For 9 crystals of space group R3m, the volume per atom, band gap and shear modulus were calculated with r2SCAN in GPAW, and the results are collected below.

```
crystal     volume per atom (Å³)  band gap (eV)  shear modulus (GPa)
ZnAlAsS                     21.2          1.810                40.41
ZnCdSe2                     25.6          1.178                20.85
NbCu3Te3Se                  25.6          1.084                23.68
Cd2SeS                      27.0          1.123                16.26
Hg2SeS                      28.0          0.000                13.52
NbAu3Te3Se                  30.2          1.128                17.61
NbAg3Te3Se                  32.1          1.162                11.25
Hg2TeSe                     32.6          0.000                12.76
Li3NbTe3Se                  35.1          1.799                 4.65
```

Among these crystals, Li3NbTe3Se has the lowest shear modulus, 4.65 GPa, and ZnAlAsS the highest, 40.41 GPa. Crystals with a larger volume per atom tend to have a lower shear modulus. Not every pair fits, however. Compared with Cd2SeS, NbAu3Te3Se has the larger volume per atom, 30.2 Å³ against 27.0 Å³, and still its shear modulus of 17.61 GPa is higher than the 16.26 GPa of Cd2SeS. The 5 crystals that contain tellurium have a mean shear modulus of 13.99 GPa, against 22.76 GPa for the others. In NbCu3Te3Se 23.68 GPa, NbAg3Te3Se 11.25 GPa, NbAu3Te3Se 17.61 GPa, the steps down the group do not move the shear modulus consistently one way.